Below are 8 crystals that contain caesium with their density and net spin moment per atom, calculated with PBEsol using SIESTA 5.4.2.

\begin{tabular}{lrrr}
\hline
crystal & structure & density (g/cm³) & net moment per atom (μB) \\
\hline
CsCrS2 & R-3m & 4.7 & 0.8 \\
CsRbCuBr4 & I-4m2 & 3.9 & 0.1 \\
Cs2CoO2 & I4/mmm & 4.7 & 0.6 \\
Cs2TiPCl & P-6m2 & 3.5 & 0.4 \\
Cs2CuO2 & I4/mmm & 4.8 & 0.2 \\
Cs2NiO2 & I4/mmm & 4.7 & 0.4 \\
Cs2NaVCl6 & Fm-3m & 3.4 & 0.2 \\
Cs2TlNiF6 & Fm-3m & 6.1 & 0.1 \\
\hline
\end{tabular}

Cs2TlNiF6 has the highest density in the table, at 6.1 g/cm³. Cs2NaVCl6 has the lowest density, at 3.4 g/cm³. In this set, the density and the net spin moment per atom seem to vary independently of each other.